All values below are calculated results, not measurements: Fermi velocity and lattice parameter a of 6 crystals with the Heusler structure, obtained with PBE+rVV10L using VASP 6.6.1.

| crystal | mean Fermi velocity (×10⁵ m/s) | a (Å) |
|---|---|---|
| SrCdHg2 | 8.460 | 7.5069 |
| LiPd2As | 5.266 | 6.1173 |
| SrCaHg2 | 6.721 | 7.7579 |
| NaSrHg2 | 5.451 | 7.7171 |
| SrTlHg2 | 8.397 | 7.6584 |
| LiPd2Ge | 7.060 | 6.0521 |

There is no discernible trend of lattice parameter a with Fermi velocity among these entries.